Values of longitudinal speed of sound and density were calculated for 6 crystals that contain cobalt using SevenNet-0 in SevenNet and are tabulated here. The column for mean atomic mass is derived from the formula of each crystal and involves no calculation.

```
crystal   structure  longitudinal speed of sound (km/s)  density (g/cm³)  mean atomic mass (u)
Al8Co3         C2/m                               6.059            4.433                  35.7
Y2Al8Co      P4/mmm                               5.673            3.795                  41.1
CoPdSi           Pm                               5.408            8.381                  64.5
Co3Ni4Ag       P2/m                               5.397            9.184                  64.9
CoW7           C2/m                               4.405           17.854                 168.2
CoNiSn2        Pmma                               4.374            8.497                  88.8
```

Crystals with a higher longitudinal speed of sound tend to have a lower mean atomic mass, though not without exception. Compare CoW7 and CoNiSn2: the longitudinal speed of sound is 4.405 km/s for CoW7 and 4.374 km/s for CoNiSn2, so CoW7 has the higher longitudinal speed of sound. Its mean atomic mass is nevertheless higher, at 168.2 u against 88.8 u. The longitudinal speed of sound is almost equal for CoW7 and CoNiSn2, at 4.405 km/s and 4.374 km/s. Their mean atomic mass differs clearly, with 168.2 u against 88.8 u.